Crystals that contain fluorine: effective electron mass and minimum direct gap

The entries in the table are the effective electron mass and minimum direct gap of 9 crystals that contain fluorine, computed with r2SCAN in Quantum ESPRESSO 7.5. The crystal structures used here had been relaxed beforehand with PBEsol. The mean atomic mass is simply obtained from the formula, whereas the other values come from the calculations.

| crystal | structure | mean atomic mass (u) | electron mass (mₑ) | minimum direct gap (eV) |
|---|---|---|---|---|
| BeF2 | P3_121 | 15.67 | 0.65 | 9.438 |
| SrF2 | fluorite | 41.87 | 0.52 | 7.731 |
| RbF | rock salt | 52.23 | 0.47 | 6.481 |
| BaBrF | P4/nmm | 78.74 | 0.50 | 5.301 |
| CsCdF3 | cubic perovskite | 60.46 | 0.42 | 5.252 |
| BaIF | P4/nmm | 94.41 | 0.47 | 4.543 |
| CsHgF3 | cubic perovskite | 78.10 | 0.35 | 3.308 |
| YH2F | P4/mmm | 27.48 | 0.75 | 3.009 |
| Ca3PF3 | Pm-3m | 29.74 | 0.65 | 2.717 |

Knowing the mean atomic mass of a crystal in this table tells us little about its minimum direct gap. The minimum direct gap ranges from 2.717 eV for Ca3PF3 to 9.438 eV for BeF2.